## Calculated values of minimum optical phonon frequency, maximum zone-centre phonon frequency without LO shift and density for crystals that contain tungsten

We calculated the minimum optical phonon frequency, maximum zone-centre phonon frequency without LO shift and density of 9 crystals that contain tungsten with PET-OMAD-S, using UPET, and collect the results in the table below.

```
crystal	structure	min. optical phonon at Γ (cm⁻¹)	max. phonon at Γ, no LO shift (cm⁻¹)	density (g/cm³)
WMo2	CdI2 type	173.2	232	13.45
W3Ge4	I4/mmm	100.7	255	13.35
WSi	WC type	350.4	436	12.08
WMo2N3	Cm	128.1	632	11.74
TaW2Mo3N6	P3m1	35.7	725	10.81
HfTiW2O8	Cmm2	107.8	756	8.82
NbW2Si6	C2/m	152.7	391	8.47
AlWSe4	Cmmm	-30.2	363	6.67
Mg2CdWTe6	I4/m	-107.6	185	6.29
```

- With a density of 13.45 g/cm³, WMo2 stands at the upper end of the range, while Mg2CdWTe6, at 6.29 g/cm³, marks the lower end.
- A higher density is, for most of the crystals, accompanied by a higher minimum optical phonon frequency.
- For W3Ge4 and NbW2Si6 the trend is reversed: W3Ge4 has the higher density of the two (13.35 g/cm³ against 8.47 g/cm³), while its minimum optical phonon frequency is lower (100.7 cm⁻¹ against 152.7 cm⁻¹).
- The 3 crystals that contain molybdenum have a mean density of 12.00 g/cm³, compared with 9.28 g/cm³ for the remaining crystals.

Negative values in the phonon table should be read as imaginary frequencies. Their presence shows that the structure, as given, is not dynamically stable. Calculations of this kind do not show whether all of these crystals can be made, and some of them exist only on paper.